The table below lists density, maximum zone-centre phonon frequency without LO shift and mean nearest-neighbour distance for 9 crystals of two elements, all calculated at the GAM level with VASP.

| crystal | structure | density (g/cm³) | max. phonon at Γ, no LO shift (cm⁻¹) | mean nearest-neighbour distance (Å) |
|---|---|---|---|---|
| MgO2 | Pa-3 | 3.19 | 855 | 1.69 |
| RuO2 | rutile | 6.76 | 640 | 1.97 |
| Sc2O3 | C2/m | 3.67 | 641 | 2.05 |
| Y2O3 | P-3m1 | 5.35 | 465 | 2.29 |
| RuS2 | rutile | 5.18 | 416 | 2.34 |
| VGa | Cmcm | 7.06 | 328 | 2.54 |
| TiCu | P4/nmm | 6.25 | 311 | 2.63 |
| Sc2Se3 | C2/m | 4.23 | 269 | 2.67 |
| Pt2W | I4/mmm | 20.30 | 179 | 2.74 |

The highest maximum zone-centre phonon frequency without LO shift in the table belongs to MgO2, at 855 cm⁻¹, and the lowest to Pt2W, at 179 cm⁻¹. Looking across the table, mean nearest-neighbour distance tends to fall as maximum zone-centre phonon frequency without LO shift rises, although the trend is not strict. The trend does not hold for Sc2O3 and RuO2. Although Sc2O3 has the higher maximum zone-centre phonon frequency without LO shift (641 cm⁻¹ against 640 cm⁻¹), its mean nearest-neighbour distance is larger: 2.05 Å against 1.97 Å. For the rest of the table the mean maximum zone-centre phonon frequency without LO shift is 301 cm⁻¹, whereas the 4 crystals that contain oxygen average 650 cm⁻¹.